Calculated band gap and mean nearest-neighbour distance of sheets that contain indium

We calculated the band gap and mean nearest-neighbour distance of 11 sheets that contain indium. The method was LDA, and the program was GPAW 26.7.0. The results are in the table.

```
crystal                           form  band gap (eV)  mean nearest-neighbour distance (Å)
NbInS3                    single layer            0.0                                 2.37
GaInS2                        2 layers            1.5                                 2.41
Al2GaIn3Se3S3             single layer            2.2                                 2.46
InCuAsCl                  single layer            0.0                                 2.46
ScInS3                    single layer            1.9                                 2.51
In4TeSe2S                 single layer            1.4                                 2.59
GaInTeSe                  single layer            1.8                                 2.59
InSe                          2 layers            1.1                                 2.61
GaInTe2        turned 180°, Te over In            0.8                                 2.64
InBiSe3                   single layer            0.0                                 2.74
InBiTe2S                  single layer            0.5                                 2.83
```

The 4 crystals that contain gallium had a mean band gap of 1.6 eV. The others averaged 0.7 eV. Knowing the band gap did not help to predict the mean nearest-neighbour distance here. The two were not clearly related.